**Crystals of space group Pmm2 that contain sulfur: density and volume per atom**

For 14 crystals of space group Pmm2 that contain sulfur, the density and volume per atom given here were calculated with PET-OMAD-S, using UPET. The column giving the mean atomic mass follows from the formula and therefore carries no computational uncertainty.

```
crystal       density (g/cm³)  volume per atom (Å³)  mean atomic mass (u)
Pb4Te2SeS                8.19                 30.27                   149
HgPbTeS                  8.01                 29.40                   142
Pb2SeS                   8.04                 27.12                   131
CdPbTeS                  7.45                 26.70                   120
Cd8Te6SeS                5.74                 32.11                   111
Mg2Hg2Te2SeS             5.74                 29.52                   102
ScAuTeS                  7.57                 22.01                   100
ZnCdHg2Se2S2             6.62                 25.11                   100
PbSnS2                   6.52                 24.85                    98
Ta2Nb2TeC2S             10.40                 14.60                    91
ScAgTeS                  5.84                 22.20                    78
MgCdTeS                  4.35                 28.29                    74
ScCuTeS                  5.37                 20.73                    67
LiScTeS                  4.05                 21.70                    53
```

At the upper end of the volume per atom values stands Cd8Te6SeS, with 32.11 Å³. At the lower end stands Ta2Nb2TeC2S, with 14.60 Å³. A tendency can be seen for the mean atomic mass to be higher in those crystals whose volume per atom is larger.

One departure from this pattern concerns MgCdTeS and ScAuTeS. The volume per atom of MgCdTeS is larger (28.29 Å³ against 22.01 Å³), while its mean atomic mass is lower (74 u against 100 u). Cd8Te6SeS is a further exception when compared with HgPbTeS. Its volume per atom is larger (32.11 Å³, compared with 29.40 Å³ for HgPbTeS), whereas its mean atomic mass is lower (111 u, compared with 142 u). For HgPbTeS and Mg2Hg2Te2SeS the volume per atom is nearly identical (29.40 Å³ and 29.52 Å³), while the mean atomic mass differs noticeably (142 u and 102 u). In the series ScCuTeS 20.73 Å³, ScAgTeS 22.20 Å³, ScAuTeS 22.01 Å³, in which one element is replaced by the next member of its group, the volume per atom does not change in one direction throughout. Averaged over the 5 crystals that contain selenium, the volume per atom is 28.83 Å³. For the others it is 23.39 Å³.